**A survey of change in volume per atom and maximum gap near the Fermi level in point defects in crystals that contain sulfur**

Listed below are 10 point defects in crystals that contain sulfur together with their change in volume per atom and maximum gap near the Fermi level, as calculated with LDA in VASP 6.6.1.

| crystal | crystal structure | defect | change in volume (%) | max. gap near the Fermi level (eV) |
|---|---|---|---|---|
| MgZn3Se3S | Pm | Ga-doped, cell of 32 atoms | 1.394 | 1.23 |
| Zn4CdSe2S3 | R3m | P-doped, cell of 30 atoms | -1.058 | 1.06 |
| ZnCdSeS | Cm | 25% Tl, +1.5% biaxial strain in the (11-20) plane | -1.577 | 0.40 |
| BaSrS2O6 | Pm | 12.5% Bi | 3.074 | 3.87 |
| Mg2TeS | P3m1 | 25% Br | -1.952 | 1.10 |
| CdS | wurtzite | 12.5% Mn | -2.508 | 0.53 |
| MgCdSeS | R3m | 25% Br | 3.640 | 1.40 |
| In2S3 | R-3c | 25% Cd | 0.083 | 0.80 |
| ZrSO | P2_13 | 12.5% N | 0.126 | 2.20 |
| WMoS4 | P-3m1 | 4.17% Cl | -0.455 | 0.38 |

Of the crystals in the table, MgCdSeS with 25% Br has the largest change in volume per atom, at 3.640 %, and CdS with 12.5% Mn the smallest, at -2.508 %. The maximum gap near the Fermi level and the change in volume per atom broadly go together: where the maximum gap near the Fermi level is larger, the change in volume per atom is usually larger as well. One exception is Mg2TeS with 25% Br: its maximum gap near the Fermi level of 1.10 eV is larger than that of WMoS4 with 4.17% Cl (0.38 eV), but its change in volume per atom, -1.952 %, is smaller than the -0.455 % of WMoS4 with 4.17% Cl.